### Density, formation energy and shear modulus for a set of crystals of space group Cmmm that contain iridium

Below are density, formation energy and shear modulus of 11 crystals of space group Cmmm that contain iridium. They come from SevenNet-0 calculations run in SevenNet. The formula of each crystal fixes its mean atomic mass. The calculations play no part in it.

```
crystal	density (g/cm³)	formation energy (eV/atom)	shear modulus (GPa)	mean atomic mass (u)
Al4NiAgIr2	9.69	-0.6765	31.32	82.37
Al4NiIr2Ru	10.17	-0.8564	42.34	81.52
Al4CoNiIr2	9.89	-0.8035	39.61	76.25
V5Ir	9.10	-0.2766	47.14	74.49
TiIr3O8	9.48	-1.3240	66.85	62.71
RhIrO4	9.13	-0.8047	73.00	59.85
IrRuO4	9.07	-0.9180	58.63	59.55
TiIrO4	7.68	-1.8596	68.62	50.68
Nb2IrRuO8	7.23	-1.7535	58.95	50.59
Co3IrSi8	6.02	-0.4615	14.94	49.47
Ni3IrSi8	5.90	-0.4012	11.81	49.41
```

The highest shear modulus belongs to RhIrO4. The lowest belongs to Ni3IrSi8. Crystals with a higher formation energy mostly have a lower shear modulus. One exception involves V5Ir and Al4NiAgIr2. Of the two, V5Ir has the higher formation energy, −0.2766 eV/atom to −0.6765 eV/atom. Its shear modulus, at 47.14 GPa, is higher than the 31.32 GPa of Al4NiAgIr2. RhIrO4 likewise runs against the tendency when compared with Nb2IrRuO8. The formation energy of RhIrO4 is −0.8047 eV/atom, which is higher than the −1.7535 eV/atom of Nb2IrRuO8. Its shear modulus, however, is 73.00 GPa and thus higher than 58.95 GPa.